**Computed mean nearest-neighbour distance and density of crystals of space group Amm2 that contain germanium**

Calculations with r2SCAN in GPAW 26.7.0 give the mean nearest-neighbour distance and density of 9 crystals of space group Amm2 that contain germanium. The table collects the results.

| crystal | mean nearest-neighbour distance (Å) | density (g/cm³) |
|---|---|---|
| Ti2Mo2Si5Ge3 | 2.63 | 6.228 |
| Si6GeSn | 2.40 | 3.375 |
| WSiGe | 2.62 | 11.037 |
| Si3Ge5 | 2.41 | 4.027 |
| V2Mo2Si5Ge3 | 2.59 | 6.579 |
| Ta2Mo2Si5Ge3 | 2.66 | 8.642 |
| VMoSi3Ge | 2.58 | 6.223 |
| W2Mo2Si5Ge3 | 2.61 | 9.038 |
| Nb2Mo2Si5Ge3 | 2.66 | 6.964 |

Compare Ti2Mo2Si5Ge3 and WSiGe. Their mean nearest-neighbour distance is nearly the same, 2.63 Å and 2.62 Å. Their density, however, differs clearly: 6.228 g/cm³ and 11.037 g/cm³. The mean nearest-neighbour distance and the density tend to rise together. Where the mean nearest-neighbour distance is larger, the density is mostly higher too. Compare Nb2Mo2Si5Ge3 and WSiGe. The mean nearest-neighbour distance of Nb2Mo2Si5Ge3 is larger, at 2.66 Å against 2.62 Å. Yet its density is lower: 6.964 g/cm³ against 11.037 g/cm³. Ti2Mo2Si5Ge3 and W2Mo2Si5Ge3 also run against the tendency. With 2.63 Å, the mean nearest-neighbour distance of Ti2Mo2Si5Ge3 is larger than the 2.61 Å of W2Mo2Si5Ge3. The density of Ti2Mo2Si5Ge3, at 6.228 g/cm³, is lower than that of W2Mo2Si5Ge3, at 9.038 g/cm³.